Table of density of states near the Fermi level, outward shift of the neighbours and maximum shift of a host atom: gold vacancies in crystals that contain gold

The following 7 gold vacancies in crystals that contain gold were calculated with r2SCAN in the unnamed code, and the table reports their density of states near the Fermi level, outward shift of the neighbours and maximum shift of a host atom.

\begin{tabular}{lrrrrr}
\hline
crystal & crystal structure & defect & DOS within 0.4 eV of the Fermi level (states/eV per atom) & mean outward shift of neighbours (Å) & max. shift of a host atom (Å) \\
\hline
K2AuBr4 & P4/mmm & Au vacancy, cell of 27 atoms & 0.22 & 0.40 & 0.400 \\
Cu5AuSn2 & Amm2 & Au vacancy, cell of 31 atoms & 0.28 & -0.09 & 0.237 \\
SrGa2Au2 & P4/nmm & Au vacancy (4-fold site), cell of 29 atoms & 0.44 & -0.05 & 0.175 \\
CaAl8Au4Si & P4mm & Au vacancy (site 1 of 4), cell of 27 atoms & 0.29 & -0.13 & 0.142 \\
NaAu2 & I4\_1/amd & Au vacancy, −0.5\% biaxial strain in the (001) plane, cell of 23 atoms & 0.26 & -0.02 & 0.110 \\
AgAu7 & Fm-3m & Au vacancy (next to 2 Ag and 10 Au), cell of 31 atoms & 0.26 & -0.05 & 0.075 \\
CaAu5 & F-43m & Au vacancy (16-fold site), cell of 23 atoms & 0.29 & -0.01 & 0.016 \\
\hline
\end{tabular}

No clear relation between the density of states near the Fermi level and the maximum shift of a host atom is apparent in this table. The maximum shift of a host atom is largest for the Au vacancy in K2AuBr4 and smallest for the Au vacancy in CaAu5, with values of 0.400 Å and 0.016 Å respectively.